Point defects in crystals that contain zinc: change in volume per atom and distance to the site's neighbours

The following table holds calculated change in volume per atom and distance to the site's neighbours for 9 point defects in crystals that contain zinc. We run all calculations with MACE-MPA-0 in MACE 0.3.16.

```
crystal        crystal structure                      defect  change in volume (%)  mean distance to neighbours (Å)
MgZn5O6                       R3  Ga-doped, cell of 24 atoms                 0.639                           1.9011
ZnSnO3                       R3c  Ga-doped, cell of 40 atoms                 0.147                           1.9569
Zn3CdO4                       Pm   Y-doped, cell of 32 atoms                 3.157                           2.1585
Cu2ZnSnSe4                 I-42m  Re-doped, cell of 40 atoms                -1.052                           2.4095
ZnS                       P6_3mc  Pd-doped, cell of 36 atoms                 0.425                           2.4139
Mg2Zn3O5                     R3m  Cl-doped, cell of 30 atoms                 3.493                           2.4211
Zn3Hg3Te2Se3S               P31m  Ga-doped, cell of 36 atoms                 0.562                           2.5821
ZnGeAs2                    I-42d  Se-doped, cell of 32 atoms                 0.561                           2.5924
ZnTe                 zinc blende                    6.25% Al                -0.465                           2.6719
```

We find no clear link between change in volume per atom and distance to the site's neighbours in these data. The 4 crystals that contain oxygen have a mean distance to the site's neighbours of 2.1094 Å, the others one of 2.5340 Å.